Table of distance to the site's neighbours and change in volume per atom for point defects in crystals that contain gallium

The table below lists the distance to the site's neighbours and change in volume per atom of 18 point defects in crystals that contain gallium, calculated with GFN1-xTB in tblite.

| crystal | crystal structure | defect | mean distance to neighbours (Å) | change in volume (%) |
|---|---|---|---|---|
| Ga3InAs4 | P-43m | Mg-doped, cell of 32 atoms | 2.47 | −0.8 |
| GaIn6P7 | R3m | 5.56% Ge | 2.35 | −0.8 |
| Ga5InAs6 | P3m1 | Zn-doped, cell of 48 atoms | 2.51 | −0.1 |
| GaInAsP | P3m1 | 12.5% Hg | 2.57 | −0.1 |
| Ga4SbAs3 | P3m1 | In-doped, cell of 32 atoms | 2.71 | 0.0 |
| AlGa4As5 | R3m | Zn-doped, cell of 30 atoms | 2.56 | 0.2 |
| Al3Ga4As7 | C2 | Zn-doped, cell of 28 atoms | 2.55 | 0.2 |
| Al5Ga2As7 | C2 | Si-doped, cell of 28 atoms | 2.36 | 0.2 |
| AlGa2As2P | P3m1 | 12.5% Si | 2.38 | 0.4 |
| Al5GaAs2P4 | Cm | Sb-doped, cell of 36 atoms | 2.60 | 0.9 |
| Al4Ga2As5P | Cm | Sb-doped, cell of 36 atoms | 2.59 | 0.9 |
| Al2GaP3 | Cm | Zn-doped, cell of 24 atoms | 2.53 | 1.0 |
| Al2Ga4As5N | Pm | Sn-doped, cell of 24 atoms | 2.59 | 1.0 |
| Al5GaAs6 | Pmm2 | S-doped, cell of 24 atoms | 2.47 | 1.2 |
| Al2GaAs2P | P3m1 | S-doped, cell of 24 atoms | 2.39 | 1.4 |
| AlGa3O6 | Cm | 16.7% Sn | 2.20 | 1.7 |
| Al2Ga2AsP3 | Amm2 | 25% Cd | 2.60 | 4.1 |
| Ga3As2P | P3m1 | 25% Bi, +0.5% biaxial strain in the (0001) plane | 2.72 | 5.6 |

Within this set, the change in volume per atom does not follow the distance to the site's neighbours in any clear way. Split the table into the 4 crystals that contain indium and the rest. The mean change in volume per atom is −0.5 % for the first group and 1.3 % for the second. Compare Sb-doped Al4Ga2As5P and Al2Ga2AsP3 with 25% Cd. Their distances to the site's neighbours are close (2.59 Å and 2.60 Å), while their changes in volume per atom are not (0.9 % and 4.1 %).